### Results for point defects in crystals that contain oxygen: outward shift of the neighbours and maximum shift of a host atom

In this experiment the outward shift of the neighbours and maximum shift of a host atom of 12 point defects in crystals that contain oxygen were computed with PET-OMat-S+D3(BJ), and UPET 0.3.1 was used for all runs. The table collects the results.

| crystal | crystal structure | defect | mean outward shift of neighbours (Å) | max. shift of a host atom (Å) |
|---|---|---|---|---|
| BSbO4 | I-4 | B vacancy, cell of 23 atoms | 0.252 | 0.666 |
| ScAl2InO6 | R3 | Al vacancy (site 1 of 2), cell of 39 atoms | 0.223 | 0.262 |
| Ba2CoO4 | Pnma | O vacancy (3-fold site), cell of 27 atoms | 0.213 | 1.151 |
| Cu3BiSe2ClO8 | Pmmn | Cu-on-Se antisite, cell of 30 atoms | 0.211 | 0.346 |
| NaFeO2 | C2/m | Fe vacancy, cell of 31 atoms | 0.197 | 0.252 |
| Mg3ZnO4 | P-42m | Mg vacancy (site 2 of 2), −1% biaxial strain in the (001) plane, cell of 31 atoms | 0.190 | 0.195 |
| MgZnO2 | P3m1 | Zn vacancy (site 2 of 2), cell of 31 atoms | 0.164 | 0.219 |
| Ba3ZrSn2O9 | P-3m1 | Sn vacancy, cell of 44 atoms | 0.130 | 0.211 |
| ScAl3O6 | P-3m1 | Sc-on-Al antisite (5-fold site), cell of 40 atoms | 0.126 | 0.130 |
| Ba2ZrSnO6 | P4/mmm | Ba vacancy, cell of 29 atoms | 0.091 | 0.134 |
| Al3InO6 | R3 | In vacancy, cell of 39 atoms | 0.073 | 0.242 |
| MgZnCdO3 | P3m1 | Mg-on-Zn antisite (site 2 of 2), cell of 36 atoms | -0.014 | 0.025 |

The largest outward shift of the neighbours in this set belongs to the B vacancy in BSbO4 (0.252 Å) and the smallest to the Mg-on-Zn antisite in MgZnCdO3 (-0.014 Å). Crystals with a larger maximum shift of a host atom tend to have a larger outward shift of the neighbours as well. Compare the In vacancy in Al3InO6 with the Mg vacancy in Mg3ZnO4: although the In vacancy in Al3InO6 has the larger maximum shift of a host atom, 0.242 Å as opposed to 0.195 Å, its outward shift of the neighbours (0.073 Å) is smaller than that of the Mg vacancy in Mg3ZnO4 (0.190 Å).